# Mean nearest-neighbour distance and electron affinity of films that contain silicon

We report here the mean nearest-neighbour distance and electron affinity of 17 films that contain silicon, as calculated at the PBEsol level in Quantum ESPRESSO 7.5.

| crystal | crystal structure | film | mean nearest-neighbour distance (Å) | electron affinity (eV) |
|---|---|---|---|---|
| SiC3(11-20) | R3m | 5.6 Å | 1.5186 | 4.7 |
| SiO2(001) | P4_32_12 | 4.6 Å | 1.5748 | 4.8 |
| Si2N2O(010) | Cmc2_1 | 8.3 Å | 1.6488 | 3.6 |
| Si3N4(0001) | P6_3/m | 7.3 Å | 1.6809 | 3.9 |
| MgSiO3(001) | C2/c | 9.8 Å | 1.6862 | 3.1 |
| SnSiO4(110) | C222_1 | 10.2 Å | 1.6946 | 5.9 |
| HfSiO4(110) | I4_1/amd | 7.0 Å | 1.7214 | 3.5 |
| LaNbSi2O8(100) | I-4m2 | 3.4 Å | 1.7247 | 5.4 |
| Y2Si2O7(110) | C2/m | 5.4 Å | 1.7344 | 2.4 |
| Si2GeN4(001) | P2_1/m | 13.6 Å | 1.7413 | 4.2 |
| SiGeO4(110) | I4_1md | 4.3 Å | 1.7426 | 5.5 |
| Si3GeO8(010) | Immm | 9.0 Å | 1.7486 | 4.7 |
| Si3F(111) | – | 9 Å, H-capped, F at the surface | 1.9821 | 5.8 |
| Si5GeC2(11-20) | R3m | 6.5 Å | 2.0629 | 4.5 |
| ZnSiS3(010) | Cc | 22.2 Å | 2.1275 | 4.3 |
| ZrSiSe(100) | P4/nmm | 7.2 Å | 2.6039 | 4.6 |
| CaMgSi(001) | Pnma | 16.5 Å | 2.7872 | 2.5 |

No clear relationship between the mean nearest-neighbour distance and the electron affinity is apparent in this table. With mean nearest-neighbour distances of 1.6809 Å and 1.6946 Å, Si3N4(0001) and SnSiO4(110) are nearly matched, but the electron affinity of Si3N4(0001) is 3.9 eV and that of SnSiO4(110) is 5.9 eV. CaMgSi(001) shows the largest mean nearest-neighbour distance (2.7872 Å) and SiC3(11-20) the smallest (1.5186 Å).